Below are 9 crystals of four elements with their density and band gap, each calculated with r2SCAN using VASP.

```json
[
  {"crystal": "Sr3VPO8", "structure": "R3m", "density (g/cm³)": 4.477, "band gap (eV)": 4.186},
  {"crystal": "Li2ZrTeO6", "structure": "R3", "density (g/cm³)": 5.110, "band gap (eV)": 3.740},
  {"crystal": "RbYTiO4", "structure": "I4mm", "density (g/cm³)": 4.274, "band gap (eV)": 2.871},
  {"crystal": "LuSc2AlN4", "structure": "I-4m2", "density (g/cm³)": 6.372, "band gap (eV)": 0.647},
  {"crystal": "Hf2TiNbN4", "structure": "P2/m", "density (g/cm³)": 10.572, "band gap (eV)": 0.000},
  {"crystal": "Hf5AlSiC3", "structure": "R3m", "density (g/cm³)": 10.691, "band gap (eV)": 0.000},
  {"crystal": "AlIn2P2N", "structure": "P3m1", "density (g/cm³)": 4.507, "band gap (eV)": 0.000},
  {"crystal": "SiGe2Sn3N6", "structure": "C2/m", "density (g/cm³)": 7.003, "band gap (eV)": 0.000},
  {"crystal": "ZnAu2SnS4", "structure": "I-4", "density (g/cm³)": 6.505, "band gap (eV)": 0.000}
]
```

Hf5AlSiC3 has the highest density in the table (10.691 g/cm³), and RbYTiO4 has the lowest (4.274 g/cm³). The band gap tends to be smaller where the density is higher. Compare LuSc2AlN4 and AlIn2P2N: the density is 6.372 g/cm³ against 4.507 g/cm³, the band gap 0.647 eV against 0.000 eV, so LuSc2AlN4 combines a higher density with a band gap that is larger. The band gap of Sr3VPO8 is 4.186 eV, that of AlIn2P2N 0.000 eV, although their density is nearly the same (4.477 g/cm³ against 4.507 g/cm³). Averaged over the 3 crystals that contain oxygen, the density is 4.620 g/cm³. The remaining crystals average 7.608 g/cm³.